# Values of volume per atom, bulk modulus and band gap in crystals of space group P3m1

Below you will find 6 crystals of space group P3m1, each with its volume per atom, bulk modulus and band gap as calculated in VASP with r2SCAN.

```
crystal  volume per atom (Å³)  bulk modulus (GPa)  band gap (eV)
GaInSb2                 32.06                  46           0.00
AlTlAsP                 24.98                  64           0.00
GaB2As3                 16.56                 106           0.42
YScInN3                 12.91                 186           1.56
MgTiN2                  10.90                 194           1.87
AlSiCN                  10.37                 218           3.88
```

- AlSiCN has the highest bulk modulus in the table, at 218 GPa. The lowest bulk modulus belongs to GaInSb2, at 46 GPa.
- Sorted by bulk modulus, the list is in exactly the reverse of the order you get when sorting by volume per atom.
- The 3 crystals that contain nitrogen have a mean bulk modulus of 199 GPa, the others one of 72 GPa.